We calculated the formation energy, density, volume per atom and maximum zone-centre phonon frequency without LO shift of 13 crystals of space group P4/nmm with PET-MAD-S 1.6, using UPET, and collected the results in the table below.

| crystal | formation energy (eV/atom) | density (g/cm³) | volume per atom (Å³) | max. phonon at Γ, no LO shift (cm⁻¹) |
|---|---|---|---|---|
| BaScGeF | -2.09 | 4.4 | 25.6 | 269 |
| WMoSi4 | -0.39 | 8.2 | 13.3 | 447 |
| YInN2 | -0.99 | 7.0 | 13.7 | 605 |
| Ag2BrCl | -0.59 | 6.0 | 22.9 | 185 |
| WSiGe | -0.08 | 11.1 | 14.2 | 403 |
| NaCuSe | -0.73 | 4.9 | 18.6 | 184 |
| ZrCuSi2 | -0.55 | 5.7 | 15.5 | 365 |
| NaAgSe | -0.75 | 5.3 | 21.9 | 171 |
| CaPdBN | -1.06 | 5.3 | 13.4 | 1370 |
| NaAuSe | -0.55 | 7.5 | 22.0 | 157 |
| Ag2IBr | -0.46 | 6.5 | 26.9 | 136 |
| CaMgBiF | -1.95 | 5.4 | 22.3 | 307 |
| WSiAs | -0.08 | 10.4 | 15.3 | 480 |

Across the table, the maximum zone-centre phonon frequency without LO shift mostly decreased where the volume per atom increased. The comparison of BaScGeF with NaAgSe ran counter to this: a volume per atom of 25.6 Å³ against 21.9 Å³ came with a maximum zone-centre phonon frequency without LO shift of 269 cm⁻¹ against 171 cm⁻¹, so the maximum zone-centre phonon frequency without LO shift of BaScGeF was higher. Among these crystals, the volume per atom was largest for Ag2IBr, with 26.9 Å³, and smallest for WMoSi4, with 13.3 Å³. For the 3 crystals that contain silver, the mean volume per atom came to 23.9 Å³. For the remaining crystals it came to 17.4 Å³. Despite a similar volume per atom, 13.3 Å³ for WMoSi4 and 13.4 Å³ for CaPdBN, their maximum zone-centre phonon frequency without LO shift differed markedly, at 447 cm⁻¹ and 1370 cm⁻¹.